### Computed minimum direct gap, formation energy, minimum optical phonon frequency and maximum zone-centre phonon frequency without LO shift across crystals of three elements

The table below lists minimum direct gap, formation energy, minimum optical phonon frequency and maximum zone-centre phonon frequency without LO shift for 10 crystals of three elements, all calculated at the PBEsol+D3(BJ) level with GPAW 26.7.0.

```
crystal          structure  minimum direct gap (eV)  formation energy (eV/atom)  min. optical phonon at Γ (cm⁻¹)  max. phonon at Γ, no LO shift (cm⁻¹)
Al2SbP               P-4m2                     0.54                      -0.212                             85.5                                 402.3
ZnHgS2               P-4m2                     0.57                      -0.557                             41.4                                 312.3
GaInP2                P3m1                     0.72                      -0.220                             56.1                                 371.1
Zn4TeSe3             P-43m                     1.11                      -0.516                             59.0                                 220.9
GaBP2                  R3m                     1.15                      -0.114                            114.5                                 734.9
AgHF2                 R-3m                     1.37                      -1.192                            112.8                                1601.4
LiICl2                R-3m                     1.88                      -0.962                           -160.5                                 431.1
NaICl2                R-3m                     2.19                      -1.098                             27.9                                 265.1
NaCdF3    cubic perovskite                     4.56                      -2.203                           -127.2                                 476.0
Cs2BrCl               R-3m                     4.65                      -2.101                             53.8                                 123.6
```

Ranked by formation energy, GaBP2 stands at the top with -0.114 eV/atom and NaCdF3 at the bottom with -2.203 eV/atom. Where the minimum direct gap is larger, the formation energy is usually lower. The trend does not hold for GaBP2 and ZnHgS2. Although GaBP2 has the larger minimum direct gap (1.15 eV against 0.57 eV), its formation energy is higher: -0.114 eV/atom against -0.557 eV/atom. Averaged over the 3 crystals that contain phosphorus, the formation energy is -0.182 eV/atom, compared with -1.233 eV/atom for all others. In the phonon table, negative frequencies stand for imaginary ones. Where they appear, the structure is not stable in this form.